Volume per atom and lattice parameter c calculated for crystals of space group I4/mcm that contain oxygen

The following table summarizes the volume per atom and lattice parameter c of 12 crystals of space group I4/mcm that contain oxygen, as calculated with VASP 6.6.1 at the HSE06 level.

| crystal | volume per atom (Å³) | c (Å) |
|---|---|---|
| TiZnO3 | 10.4 | 7.35 |
| CdTiO3 | 11.0 | 7.64 |
| CaTiO3 | 11.1 | 7.75 |
| ZnSnO3 | 11.7 | 7.67 |
| SrTiO3 | 11.8 | 7.80 |
| ZrZnO3 | 12.4 | 7.87 |
| CaSnO3 | 12.5 | 8.10 |
| CaZrO3 | 13.2 | 8.22 |
| SrSnO3 | 13.2 | 8.22 |
| SnPbO3 | 13.4 | 8.26 |
| SrHfO3 | 13.6 | 8.25 |
| SrZrO3 | 13.9 | 8.33 |

The volume per atom ranges from 10.4 Å³ for TiZnO3 to 13.9 Å³ for SrZrO3. Crystals with a larger volume per atom tend to have a larger lattice parameter c as well. An exception is found for ZnSnO3 and CaTiO3. The volume per atom of ZnSnO3 is larger (11.7 Å³ against 11.1 Å³), yet its lattice parameter c is smaller (7.67 Å against 7.75 Å).